Listed below are 8 point defects in crystals that contain molybdenum together with their density of states near the Fermi level, defect formation energy and maximum shift of a host atom, as calculated in the unnamed plane-wave code at the PBEsol level.

| crystal | crystal structure | defect | DOS within 0.4 eV of the Fermi level (states/eV per atom) | defect formation energy (eV) | max. shift of a host atom (Å) |
|---|---|---|---|---|---|
| Ti2MoSi2 | P4/mbm | Ti-on-Mo antisite, cell of 40 atoms | 0.50 | -0.40 | 0.0 |
| NbMo2 | CdI2 type | Nb-on-Mo antisite, cell of 27 atoms | 0.57 | -0.24 | 0.0 |
| WMo8 | I4/mmm | W-on-Mo antisite (next to 6 Mo and 2 W), cell of 27 atoms | 0.63 | 0.00 | 0.0 |
| Mo | bcc | N interstitial, cell of 33 atoms | 0.69 | 0.40 | 0.4 |
| ZrTi3Mo4Si8 | C2 | C interstitial, cell of 33 atoms | 0.60 | 0.98 | 0.2 |
| MoN | P6_3mc | N vacancy (site 1 of 2), cell of 31 atoms | 0.41 | 1.91 | 0.1 |
| Re3MoTe4S4 | R3m | S-on-Re antisite, cell of 48 atoms | 0.31 | 2.84 | 0.3 |
| ReMoTe2S2 | Imm2 | S-on-Mo antisite, cell of 24 atoms | 0.40 | 3.15 | 0.3 |

The defect formation energy and the maximum shift of a host atom tend to rise together: a higher defect formation energy mostly goes with a larger maximum shift of a host atom. One case running against this is the N vacancy in MoN, whose defect formation energy (1.91 eV) exceeds that of the N interstitial in Mo (0.40 eV) while its maximum shift of a host atom (0.1 Å) is smaller than that of the N interstitial in Mo (0.4 Å).

For the defects, which are neutral, the energies are quoted relative to exchanging atoms with the pure elements.